This table covers 9 crystals that contain selenium. It gives their band gaps, calculated with GLLB-SC. The program was GPAW. The geometries come from an earlier relaxation with PBE+D3(BJ). The mass column needs no calculation. The formula fixes it.

| crystal | structure | mean atomic mass (u) | band gap (eV) |
|---|---|---|---|
| W2Se3S | P-6m2 | 106.11 | 0.88 |
| Sb2TeSe2 | R-3m | 105.81 | 0.49 |
| Mo2TeSe3 | Pmc2_1 | 92.74 | 1.09 |
| W2SeS3 | Pmc2_1 | 90.47 | 1.31 |
| W4SeS7 | R3m | 86.56 | 1.39 |
| Ga2TeSe | Cm | 86.50 | 1.29 |
| SiSn3Se8 | P-3m1 | 84.67 | 0.82 |
| GeSe2 | Ibam | 76.86 | 1.40 |
| CuSbP2Se6 | P-31c | 72.11 | 1.50 |

- Of all entries, CuSbP2Se6 has the largest band gap: 1.50 eV. At the other end is Sb2TeSe2, with 0.49 eV.
- The band gap and the mean atomic mass tend to move in opposite directions. A larger band gap usually comes with a lower mean atomic mass.
- Compare W2SeS3 and SiSn3Se8. The band gap of W2SeS3 is larger: 1.31 eV against 0.82 eV. But its mean atomic mass is higher: 90.47 u against 84.67 u.